**Table of density and formation energy for crystals of space group I4mm**

For 14 crystals of space group I4mm, the density and formation energy were calculated at the PET-OMat-S level using UPET. The results are collected in the following table.

\begin{tabular}{lrr}
\hline
crystal & density (g/cm³) & formation energy (eV/atom) \\
\hline
TaSiGe & 9.990 & -0.258 \\
TaCrN2 & 9.541 & -0.585 \\
Sc2Hf2Cu3Ag & 8.639 & -0.148 \\
LaNi2SiBi & 8.400 & -0.542 \\
HgPb2Te2Se & 8.104 & -0.291 \\
AlFeMo & 7.452 & -0.221 \\
SnPb4Te2S3 & 7.186 & -0.437 \\
EuAlGa3 & 6.122 & -0.424 \\
SrGaNi2Si & 5.704 & -0.479 \\
NiPdRuSi6 & 5.396 & -0.311 \\
Sr4Sn2BiSbP4 & 4.853 & -0.715 \\
LiBe4Ag3P4 & 4.779 & -0.198 \\
TaSbSe5 & 3.522 & 0.020 \\
Cs2YInBrCl5 & 3.119 & -2.053 \\
\hline
\end{tabular}

Reading down the density column, the highest value is that of TaSiGe, 9.990 g/cm³, and the lowest value is that of Cs2YInBrCl5, 3.119 g/cm³. The formation energy and the density show no clear relation in this table.